Using GPAW with PBE, the Young's modulus, bulk modulus and mean nearest-neighbour distance of 6 crystals that contain tin were calculated, and they are listed in the following table.

| crystal | Young's modulus (GPa) | bulk modulus (GPa) | mean nearest-neighbour distance (Å) |
|---|---|---|---|
| Si2Sn (P-3m1) | 102.5 | 63.5 | 2.4342 |
| ZnSnAsP (Cc) | 87.3 | 59.4 | 2.4600 |
| ZnSnSb2 (I-42d) | 57.6 | 41.5 | 2.7178 |
| LiMgSn (half-Heusler) | 34.5 | 34.0 | 2.7847 |
| ScGe4Sn3 (Pm-3m) | 33.4 | 59.9 | 2.8757 |
| SnPbSe2 (R-3m) | 70.6 | 46.4 | 3.0491 |

Crystals with a larger mean nearest-neighbour distance mostly have a lower Young's modulus. Compared with LiMgSn, SnPbSe2 has a larger mean nearest-neighbour distance (3.0491 Å against 2.7847 Å) but a higher Young's modulus (70.6 GPa against 34.5 GPa), which runs against the trend. The mean nearest-neighbour distance ranges from 2.4342 Å for Si2Sn to 3.0491 Å for SnPbSe2.